We calculated the lattice parameter a and density of 16 crystals with the fluorite structure with PW91, running the calculations in SIESTA. The table gathers the results. The mean atomic mass was not calculated in the usual sense. You can get it from the formula alone.

| crystal | a (Å) | density (g/cm³) | mean atomic mass (u) |
|---|---|---|---|
| IrSn2 | 6.4615 | 10.58 | 143.21 |
| SrI2 | 8.0600 | 4.33 | 113.81 |
| SrBr2 | 7.4508 | 3.97 | 82.48 |
| HfH2 | 4.7273 | 11.35 | 60.17 |
| LuH2 | 5.0018 | 9.39 | 59.00 |
| SrCl2 | 7.0437 | 3.01 | 52.84 |
| RuSi2 | 5.7152 | 5.59 | 52.41 |
| LaH2 | 5.6568 | 5.17 | 46.98 |
| SrF2 | 5.8521 | 4.16 | 41.87 |
| CoSi2 | 5.3840 | 4.90 | 38.37 |
| CrSi2 | 5.7317 | 3.82 | 36.06 |
| TiSi2 | 5.9929 | 3.21 | 34.68 |
| NbH2 | 4.5613 | 6.64 | 31.64 |
| VH2 | 4.2070 | 4.72 | 17.65 |
| TiH2 | 4.4176 | 3.84 | 16.63 |
| ScH2 | 4.7710 | 2.87 | 15.66 |

Sort the rows by lattice parameter a and the mean atomic mass mostly climbs along with it, so a larger lattice parameter a usually means a higher mean atomic mass. TiSi2 and HfH2 run against this tendency. TiSi2 has the larger lattice parameter a of the two (5.9929 Å and 4.7273 Å), while its mean atomic mass is lower (34.68 u and 60.17 u). In SrF2 5.8521 Å, SrCl2 7.0437 Å, SrBr2 7.4508 Å, SrI2 8.0600 Å, a single element is replaced by the next one down its group each time, and the lattice parameter a goes up with each replacement.